Computed minimum direct gap and volume per atom of crystals of space group P4/mmm

This table records the calculated minimum direct gap and volume per atom for 10 crystals of space group P4/mmm. All calculations were done with revPBE in SIESTA.

| crystal | minimum direct gap (eV) | volume per atom (Å³) |
|---|---|---|
| BaSrO2 | 2.51 | 20.409 |
| Zr2SnPbO6 | 2.10 | 14.809 |
| Hf2SnPbO6 | 2.11 | 14.529 |
| Ba2TiSnO6 | 2.23 | 14.174 |
| ZrTi2Pb3O9 | 1.69 | 13.476 |
| Ti2SnPb3O9 | 1.81 | 13.338 |
| BaSrTi2O6 | 1.95 | 12.824 |
| ScInN2 | 0.48 | 12.638 |
| CaTi2SnO6 | 1.76 | 12.234 |
| Ti2SiPb3O9 | 1.24 | 12.101 |

Across the table, the volume per atom was generally larger for crystals whose minimum direct gap was larger. Against this tendency, Ba2TiSnO6 had a larger minimum direct gap than Zr2SnPbO6 (2.23 eV against 2.10 eV) but a volume per atom that was smaller (14.174 Å³ against 14.809 Å³). We compared the 6 crystals that contain titanium with the rest: their mean volume per atom was 13.024 Å³, compared with 15.596 Å³ for the others.